## Band gap and effective electron mass of crystals that contain lutetium

I ran 6 crystals that contain lutetium through GPAW at the PBE level. The table gives their band gap and effective electron mass. The mean atomic mass only depends on the formula. It isn't one of the calculated values.

\begin{tabular}{lrrrr}
\hline
crystal & structure & band gap (eV) & mean atomic mass (u) & electron mass (mₑ) \\
\hline
Lu3C2I & P-3m1 & 0.407 & 112.64 & 0.3 \\
LuSbO4 & P2\_12\_12 & 1.529 & 60.12 & 0.3 \\
LuTa2BiSe8 & Cm & 0.517 & 114.80 & 0.4 \\
LuYMgO4 & I4mm & 3.246 & 50.31 & 0.5 \\
LuAgF4 & R-3m & 2.233 & 59.81 & 0.6 \\
LuNbO4 & P2\_1 & 2.797 & 55.31 & 2.1 \\
\hline
\end{tabular}

Band gap and mean atomic mass tend to go opposite ways. Where the band gap is larger, the mean atomic mass is usually lower. LuTa2BiSe8 and Lu3C2I go against this. LuTa2BiSe8 has the larger band gap of the two (0.517 eV against 0.407 eV), but its mean atomic mass is higher: 114.80 u against 112.64 u. The 3 crystals that contain oxygen have a mean band gap of 2.524 eV. The others average 1.052 eV.